The table lists the density and volume per atom of 16 crystals of space group Cm, calculated with PET-OMat-S+D3(BJ) in UPET 0.3.1. The mean atomic mass in the table was not a calculated result but followed from the formula.

```
crystal,mean atomic mass (u),density (g/cm³),volume per atom (Å³)
Ba4Zn2Bi2AsP,120.4,6.0,33.12
InBi2SbTe6,142.0,7.3,32.35
In2BiSbTe6,132.6,7.1,31.08
ZnCd3Te2Se2,102.0,5.7,29.85
Al3In3Bi3As2P,102.8,5.7,29.73
BiSb3Te3Se3,119.4,6.7,29.55
InSb3Te4Se2,114.8,6.5,29.49
Sc2Te2S,75.4,4.9,25.43
Al2GaSe2S,52.3,3.7,23.48
Al4As3P,45.5,3.4,22.11
AlGa3InAsP4,55.0,4.2,21.65
AlGa3AsP3,50.5,4.0,20.82
SiGeP2,40.7,3.5,19.52
Al2In3N5,46.8,5.8,13.37
GaAl3N4,25.8,4.0,10.68
ScAl2Ga2N5,30.8,5.5,9.38
```

Across the table, the volume per atom ranged from 9.38 Å³ for ScAl2Ga2N5 to 33.12 Å³ for Ba4Zn2Bi2AsP. A higher mean atomic mass tended to go with a larger volume per atom. BiSb3Te3Se3 (mean atomic mass 119.4 u, volume per atom 29.55 Å³) and ZnCd3Te2Se2 (mean atomic mass 102.0 u, volume per atom 29.85 Å³) did not fit: the crystal with the higher mean atomic mass had the smaller volume per atom.